A comparison of density, Debye temperature and elastic constant C44 across crystals of space group P-3m1

Here we consider 12 crystals of space group P-3m1 and report their density, Debye temperature and elastic constant C44, which were calculated at the PET-OMat-S level with UPET.

```
crystal   density (g/cm³)  elastic Debye temperature (K)  C44 (GPa)
NbMnP2              5.915                          525.9     169.19
Ta2VC3             11.796                          601.5     216.34
MgMnTe2             5.383                          218.3      17.52
TiCrAlC             4.598                          688.1     119.13
RuMoN2              9.417                          542.6     189.67
HfNb2CN2            9.746                          526.0     152.28
Ta2NbCo9           11.325                          464.2     101.59
In4CoCu7            8.914                          188.3      13.35
TiCrSb2             6.698                          296.3      82.63
LaAl2As2            4.973                          285.4      46.15
ZrCr2N3             6.606                          675.6     127.60
MnZnS2              4.458                          241.5       7.74
```

In terms of elastic constant C44, the table spans from MnZnS2, at 7.74 GPa, up to Ta2VC3, at 216.34 GPa. A higher elastic constant C44 generally goes along with a higher Debye temperature in this set. Among the departures from this tendency is NbMnP2. Its elastic constant C44 of 169.19 GPa exceeds the 119.13 GPa of TiCrAlC, whereas its Debye temperature (525.9 K) is lower than the 688.1 K found for TiCrAlC.